**Computed maximum zone-centre phonon frequency without LO shift, lattice parameter a and Debye temperature for a set of crystals of the CsCl type**

Every value in the table below is a calculated one: CP2K was used with PBE to obtain the maximum zone-centre phonon frequency without LO shift, lattice parameter a and Debye temperature of 9 crystals of the CsCl type.

```
crystal	max. phonon at Γ, no LO shift (cm⁻¹)	a (Å)	elastic Debye temperature (K)
LiPd	365	2.9970	288.56
AlIr	282	3.0141	369.37
TiFe	244	2.9578	542.28
AlPd	225	3.0839	354.35
TiRu	216	3.0814	487.89
ZrRu	181	3.2802	380.40
HfRu	161	3.2465	343.87
YCu	134	3.4874	284.63
YAu	97	3.6044	212.93
```

The lattice parameter a runs against the maximum zone-centre phonon frequency without LO shift here. In most pairs of crystals, the one with the higher maximum zone-centre phonon frequency without LO shift has the smaller lattice parameter a. LiPd and TiFe are an example that does not fit. Although the maximum zone-centre phonon frequency without LO shift of LiPd is higher (365 cm⁻¹, versus 244 cm⁻¹ for TiFe), its lattice parameter a is larger (2.9970 Å, versus 2.9578 Å). In the series TiRu 216 cm⁻¹, ZrRu 181 cm⁻¹, HfRu 161 cm⁻¹, only one element changes, moving down its group of the periodic table, and the maximum zone-centre phonon frequency without LO shift decreases each time.